Collected here are the effective electron mass and band gap of 9 sheets that contain bismuth. None of the values is taken from experiment, since each was obtained in an r2SCAN calculation with VASP 6.6.1.

| crystal | electron mass (mₑ) | band gap (eV) |
|---|---|---|
| In3BiTe3Se3 | 0.517 | 0.4 |
| Bi2Sb2Te3Se3 | 0.127 | 0.6 |
| BiAs5Te7Se2 | 0.151 | 0.6 |
| SnBiSbS4 | 0.179 | 0.9 |
| Bi2Sb2TeSe5 | 0.128 | 0.9 |
| Sc5BiTe7Se2 | 0.597 | 1.0 |
| ScBiSb2Te6 | 0.257 | 1.1 |
| Bi4Te3Se3 | 0.117 | 1.1 |
| ScBiSb2S6 | 0.286 | 1.4 |

The values of band gap give no useful indication of the effective electron mass within this set of crystals. Within the table, Sc5BiTe7Se2 has the largest effective electron mass, at 0.597 mₑ, while Bi4Te3Se3 has the smallest, at 0.117 mₑ. Splitting the table into the 3 crystals that contain scandium and the rest, we obtain mean effective electron mass values of 0.380 mₑ and 0.203 mₑ, respectively.